### Computed outward shift of the neighbours, defect formation energy and maximum gap near the Fermi level for point defects in crystals that contain germanium

Using r2SCAN in the unnamed code, outward shift of the neighbours, defect formation energy and maximum gap near the Fermi level were calculated for 10 point defects in crystals that contain germanium, and the table gives the results.

```
crystal      crystal structure                                                     defect  mean outward shift of neighbours (Å)  defect formation energy (eV)  max. gap near the Fermi level (eV)
Ti2SiGeO8                 Immm  O vacancy (next to 1 Ge, 1 Si and 1 Ti), cell of 35 atoms                                  0.01                         4.755                               1.172
CdAg2GeTe4                 I-4                        Ge-on-Cd antisite, cell of 32 atoms                                  0.01                         1.791                               0.360
Si2GeN4                     P1                 Si vacancy (site 8 of 8), cell of 27 atoms                                  0.10                        11.666                               2.238
BaLiAgGeSe4                I-4                               Li vacancy, cell of 31 atoms                                  0.03                         2.557                               1.145
Zr3GeO8                  I-42m                        Zr-on-Ge antisite, cell of 48 atoms                                  0.21                        -4.771                               4.644
Ge2SiN4                     Cc                  N vacancy (site 2 of 4), cell of 27 atoms                                 -0.07                         3.567                               0.795
SiGe3Sn2N8                 R3m                 Sn vacancy (6-fold site), cell of 27 atoms                                  0.02                         6.674                               0.497
Si2Ge                       Cm          Ge-on-Si antisite (site 2 of 8), cell of 24 atoms                                  0.03                        -0.030                               0.683
Ca2GeO4                 P2_1/c                  O vacancy (site 4 of 4), cell of 27 atoms                                 -0.38                         3.908                               3.476
CuIrGeS4                  Imma                         S-on-Ir antisite, cell of 28 atoms                                  0.12                         4.231                               0.246
```

Of the crystals in the table, the Zr-on-Ge antisite in Zr3GeO8 has the largest maximum gap near the Fermi level, 4.644 eV, and the S-on-Ir antisite in CuIrGeS4 the smallest maximum gap near the Fermi level, 0.246 eV. Here, knowing the defect formation energy of a crystal says little about its maximum gap near the Fermi level. On average, the maximum gap near the Fermi level is 3.097 eV for the 3 crystals that contain oxygen and 0.852 eV for the others. All defects here are neutral. Their energies refer to atoms exchanged with the pure elements.